Calculations with r2SCAN in GPAW gave the minimum direct gap and formation energy for 12 crystals of space group R-3c that contain oxygen, which are tabulated below. Values of the mean atomic mass were taken from the formula of each crystal rather than from the calculations.

| crystal | minimum direct gap (eV) | formation energy (eV/atom) | mean atomic mass (u) |
|---|---|---|---|
| MgSiO3 | 4.73 | -2.719 | 20.1 |
| Al2O3 | 7.21 | -3.268 | 20.4 |
| YAlO3 | 5.70 | -3.602 | 32.8 |
| AgNO3 | 2.16 | 1.431 | 34.0 |
| ZnGeO3 | 1.93 | -1.492 | 37.2 |
| NbCuO3 | 0.47 | -2.109 | 40.9 |
| Y2O3 | 5.19 | -3.851 | 45.2 |
| AgSbO3 | 0.21 | -1.084 | 55.5 |
| In2O3 | 1.80 | -1.825 | 55.5 |
| LuAsO3 | 0.27 | -2.093 | 59.6 |
| TaAgO3 | 2.34 | -2.218 | 67.4 |
| LuInO3 | 1.92 | -2.656 | 67.6 |

Of the crystals listed, Al2O3 had the largest minimum direct gap (7.21 eV) and AgSbO3 the smallest (0.21 eV). In general, a higher formation energy went together with a smaller minimum direct gap, although not in every case. One deviation concerned AgNO3 and NbCuO3. Although AgNO3 had the higher formation energy, with 1.431 eV/atom against -2.109 eV/atom, its minimum direct gap (2.16 eV) was larger than that of NbCuO3 (0.47 eV).